## Static permittivity and effective electron mass for a set of crystals of space group Imm2

The values of static permittivity and effective electron mass below were calculated, not measured. They cover 17 crystals of space group Imm2 and were obtained with PBEsol in VASP 6.6.1.

| crystal | static relative permittivity | electron mass (mₑ) |
|---|---|---|
| Na5LiS3 | 8.3 | 0.29 |
| BaTi2SnO6 | 115.6 | 0.89 |
| SrSi6N8 | 14.4 | 1.59 |
| SiGe2SnO8 | 15.2 | 0.25 |
| BeCd2SeS2 | 9.7 | 0.16 |
| Na2LiN3O6 | 14.7 | 4.06 |
| Mg4CdSe4S | 7.6 | 0.19 |
| Ga2Se2S | 11.1 | 0.15 |
| Mg4H3F5 | 6.8 | 0.64 |
| YAlGaN3 | 11.8 | 0.20 |
| MgZn2SeS2 | 8.6 | 0.17 |
| Al2Ga2InP5 | 12.1 | 0.34 |
| SiSnC2O8 | 7.3 | 0.41 |
| BaSc2TiO6 | 20.9 | 3.29 |
| ScAl2GaO6 | 57.7 | 0.50 |
| Na3P2NO6 | 6.7 | 2.27 |
| GaB2N3 | 9.2 | 0.41 |

Knowing the effective electron mass of a crystal here says little about its static permittivity.